The following 7 crystals of space group Pnma that contain ruthenium were calculated with PET-OMAD-S, using UPET 0.3.1. For each crystal the table shows the lattice parameter b and lattice parameter c.

\begin{tabular}{lrr}
\hline
crystal & b (Å) & c (Å) \\
\hline
RuGe & 3.042 & 6.43 \\
Ru2Si & 3.995 & 7.37 \\
TiRuSi & 3.923 & 7.14 \\
RuSi & 2.945 & 6.32 \\
Ru2P & 3.844 & 6.92 \\
HfRuSi & 4.008 & 7.31 \\
GaRu & 2.927 & 6.43 \\
\hline
\end{tabular}

The lattice parameter c and the lattice parameter b tend to go together in this table: a larger lattice parameter c usually comes with a larger lattice parameter b. Compare Ru2Si with HfRuSi. Although Ru2Si has the larger lattice parameter c (7.37 Å versus 7.31 Å), its lattice parameter b of 3.995 Å is smaller than the 4.008 Å of HfRuSi. The lattice parameter b ranges from 2.927 Å for GaRu to 4.008 Å for HfRuSi.